# A table of defect formation energy and maximum shift of a host atom for point defects in crystals that contain chromium

Here we look at 12 point defects in crystals that contain chromium. Their defect formation energy and maximum shift of a host atom, as listed below, are results of calculations with PET-OMat-S, performed in UPET 0.3.1.

<table>
<tr><th>crystal</th><th>crystal structure</th><th>defect</th><th>defect formation energy (eV)</th><th>max. shift of a host atom (Å)</th></tr>
<tr><td>CrCuS2</td><td>R3m</td><td>S-on-Cu antisite, +3% biaxial strain in the (0001) plane, cell of 28 atoms</td><td>1.7</td><td>0.5</td></tr>
<tr><td>TiCrS4</td><td>Cmmm</td><td>Ti vacancy, cell of 23 atoms</td><td>6.1</td><td>0.3</td></tr>
<tr><td>Nb2CrB2</td><td>P4/mbm</td><td>N interstitial, cell of 31 atoms</td><td>-0.8</td><td>0.2</td></tr>
<tr><td>Cr4Se3S3</td><td>R3</td><td>Cr vacancy (site 2 of 4), cell of 29 atoms</td><td>1.4</td><td>0.2</td></tr>
<tr><td>TaCrMo2N4</td><td>P-6m2</td><td>Cr vacancy, cell of 31 atoms</td><td>1.6</td><td>0.1</td></tr>
<tr><td>Cr2MoSi6</td><td>C222</td><td>Mo vacancy, cell of 35 atoms</td><td>2.8</td><td>0.1</td></tr>
<tr><td>Cr2WP3</td><td>P-6m2</td><td>P-on-Cr antisite, cell of 24 atoms</td><td>3.4</td><td>0.1</td></tr>
<tr><td>Cr2TeSe</td><td>P-3m1</td><td>Te vacancy, cell of 31 atoms</td><td>2.6</td><td>0.1</td></tr>
<tr><td>CrAlMo</td><td>I4mm</td><td>Cr vacancy, cell of 26 atoms</td><td>1.8</td><td>0.1</td></tr>
<tr><td>Ti3CrN4</td><td>P4/mmm</td><td>Cr-on-Ti antisite (site 2 of 2), cell of 32 atoms</td><td>2.8</td><td>0.0</td></tr>
<tr><td>Cr</td><td>bcc</td><td>Cr vacancy, cell of 31 atoms</td><td>2.9</td><td>0.0</td></tr>
<tr><td>MnCrB2</td><td>Amm2</td><td>Mn-on-Cr antisite, cell of 24 atoms</td><td>0.0</td><td>0.0</td></tr>
</table>

Knowing the maximum shift of a host atom of a crystal in this table does not allow a reliable guess at its defect formation energy. The defect formation energy ranges from -0.8 eV for the N interstitial in Nb2CrB2 to 6.1 eV for the Ti vacancy in TiCrS4.

The defects considered here are neutral, and their energies refer to atoms exchanged with the pure elements.